Each row of the table is one of 9 chlorine-doped crystals that contain selenium. The columns hold change in volume per atom and distance to the site's neighbours, and these were computed in the unnamed code with PBE+D3(BJ).

| crystal | crystal structure | defect | change in volume (%) | mean distance to neighbours (Å) |
|---|---|---|---|---|
| SiSe2 | Ibam | Cl-doped, cell of 36 atoms | -1.043 | 2.337 |
| WSe2 | P6_3/mmc | Cl-doped, −0.5% biaxial strain in the (0001) plane, cell of 24 atoms | -0.317 | 2.499 |
| WMo3SeS7 | P3m1 | Cl-doped, cell of 48 atoms | -0.267 | 2.509 |
| Ti3SeS5 | P3m1 | Cl-doped, cell of 36 atoms | 1.010 | 2.512 |
| Al2SeS | P-6m2 | Cl-doped, cell of 72 atoms | -0.234 | 2.519 |
| Pt3Se4S2 | C2/m | Cl-doped, cell of 27 atoms | 0.346 | 2.605 |
| Hf4SeS7 | P3m1 | Cl-doped, cell of 36 atoms | 0.014 | 2.680 |
| InSe | P6_3/mmc | Cl-doped, cell of 32 atoms | 0.195 | 2.754 |
| Sb2TeSe | P3m1 | Cl-doped, cell of 48 atoms | 0.334 | 2.924 |

- Most crystals with a larger distance to the site's neighbours also have a larger change in volume per atom. This is a tendency, not a strict rule.
- Cl-doped Hf4SeS7 and Cl-doped Ti3SeS5 go against this tendency. Cl-doped Hf4SeS7 has the larger distance to the site's neighbours of the two (2.680 Å and 2.512 Å), but its change in volume per atom of 0.014 % is smaller than that of Cl-doped Ti3SeS5, which is 1.010 %.
- Cl-doped Ti3SeS5 and Cl-doped Al2SeS have nearly the same distance to the site's neighbours, 2.512 Å and 2.519 Å. Their values of change in volume per atom, however, differ clearly: 1.010 % against -0.234 %.